Calculated minimum direct gap and maximum zone-centre phonon frequency without LO shift for crystals that contain phosphorus

We calculated the minimum direct gap and maximum zone-centre phonon frequency without LO shift of 12 crystals that contain phosphorus with PBEsol, using GPAW 26.7.0. The results are listed below.

```
crystal,structure,minimum direct gap (eV),"max. phonon at Γ, no LO shift (cm⁻¹)"
Al2InBiP2,Cm,0.5,430.69
TiCoP,half-Heusler,2.2,343.15
Al4Sb3P,Pmm2,0.6,394.51
AlPSe4,I-4,1.5,423.29
AlBP2,P-4m2,0.6,666.44
KHfPBr2,P-6m2,1.0,324.42
LiCdP,half-Heusler,0.6,303.94
Al4AsP3,P-4m2,1.4,457.25
Mg3P2,P-3m1,1.8,338.77
AlInAsP,Pmn2_1,0.9,409.47
Zn2PI,P3m1,0.7,353.21
AlBPN,P3m1,1.2,855.76
```

No clear trend links the maximum zone-centre phonon frequency without LO shift to the minimum direct gap across these crystals. Al2InBiP2 and AlPSe4 share almost the same maximum zone-centre phonon frequency without LO shift (430.69 cm⁻¹ and 423.29 cm⁻¹). The minimum direct gap still differs clearly, 0.5 eV for Al2InBiP2 against 1.5 eV for AlPSe4.